## Calculated maximum atomic spin moments of crystals that contain silver

For 9 crystals that contain silver, the table shows maximum atomic spin moments. These are results of PBEsol calculations run in GPAW 26.7.0. Mean atomic mass is not a calculated result. It follows from the formula.

| crystal | structure | mean atomic mass (u) | max. spin moment of an atom (μB) |
|---|---|---|---|
| FeAg3 | Cu3Au type | 95 | 2.911 |
| MnAg2GeS4 | I-42m | 59 | 4.066 |
| CoCuAg | P3m1 | 77 | 1.660 |
| Ni3Ag2SbO8 | R-3m | 46 | 0.797 |
| Mn3AgN | P-4m2 | 57 | 2.787 |
| K2AgMoBr6 | Fm-3m | 76 | 2.308 |
| MnAg2GeSe4 | I-42m | 82 | 4.048 |
| LiMnAgS2 | I-4m2 | 47 | 3.746 |
| CeAgSb2 | P4/nmm | 123 | 0.478 |

There is no clear relation between the maximum atomic spin moment and the mean atomic mass in this table. Taking the 4 crystals that contain manganese, the maximum atomic spin moment averages 3.662 μB, against 1.631 μB for the remainder. Of the crystals listed, MnAg2GeS4 has the largest maximum atomic spin moment (4.066 μB). The smallest belongs to CeAgSb2 (0.478 μB).